**Minimum direct gaps for a set of crystals of two elements**

The values in the table come from AM05 calculations in Quantum ESPRESSO and give the minimum direct gaps of 11 crystals of two elements. We use crystal structures that were relaxed beforehand with PBE. The mean atomic mass in the table is not a result of the calculations but follows from the formula.

| crystal | mean atomic mass (u) | minimum direct gap (eV) |
|---|---|---|
| MgO (rock salt) | 20.15 | 4.369 |
| YF3 (Pnma) | 36.48 | 7.598 |
| LaF3 (Pnma) | 48.98 | 6.647 |
| SnO2 (I4_1/amd) | 50.24 | 1.530 |
| SiSe2 (I-42d) | 62.01 | 2.485 |
| Ta2O5 (Cmmm) | 63.13 | 2.736 |
| WS3 (P4/ncc) | 70.00 | 0.975 |
| HfO2 (I4_1/amd) | 70.16 | 4.708 |
| Lu2O3 (P-3m1) | 79.59 | 4.031 |
| RuAs2 (Pnnm) | 83.64 | 0.762 |
| PbSe (rock salt) | 143.09 | 0.395 |

The minimum direct gap ranges from 0.395 eV for PbSe to 7.598 eV for YF3. The table shows a general tendency for the minimum direct gap to decrease as the mean atomic mass increases, although not in every case. The tendency does not hold for HfO2 and SnO2. With 70.16 u against 50.24 u, HfO2 has the higher mean atomic mass, yet its minimum direct gap is larger: 4.708 eV against 1.530 eV. The mean atomic mass hardly separates WS3 (70.00 u) from HfO2 (70.16 u), yet their minimum direct gap does: 0.975 eV against 4.708 eV.